Calculated band gaps of 13 crystals that contain oxygen are given below. Method: LDA. Program: PySCF. All crystal structures come from a prior relaxation with PBE. Mean atomic mass: from the formula, not from the calculations.

```
crystal,structure,mean atomic mass (u),band gap (eV)
CO2,Fd-3m,14.67,4.48
LaCuO2,P3m1,58.61,0.00
K4TaSbO6,P3,46.26,2.93
TiO2,Fd-3m,26.62,3.13
CdHgO2,P4/mmm,86.25,0.00
K2Si2Sn2O7,P-3m1,37.21,2.73
LaAlO3,R-3c,42.78,3.90
SiO2,Fd-3m,20.03,5.93
LaAlO3,I4/mcm,42.78,3.28
PbTiO3,Amm2,60.61,2.19
ZrHf2TiO8,P-42m,52.01,3.25
K2TaNbO6,Fm-3m,44.80,1.73
AuSbO2,P4mm,87.68,0.00
```

The table shows a tendency toward a smaller band gap in crystals with a higher mean atomic mass. Against the tendency: mean atomic mass 52.01 u for ZrHf2TiO8 and 37.21 u for K2Si2Sn2O7, band gap 3.25 eV and 2.73 eV. The band gap of ZrHf2TiO8 is thus larger despite its higher mean atomic mass.

With LDA, calculated band gaps usually fall below measurement. Not all of these crystals are known to be makeable. Calculations of this kind cannot show this, and some exist only on paper.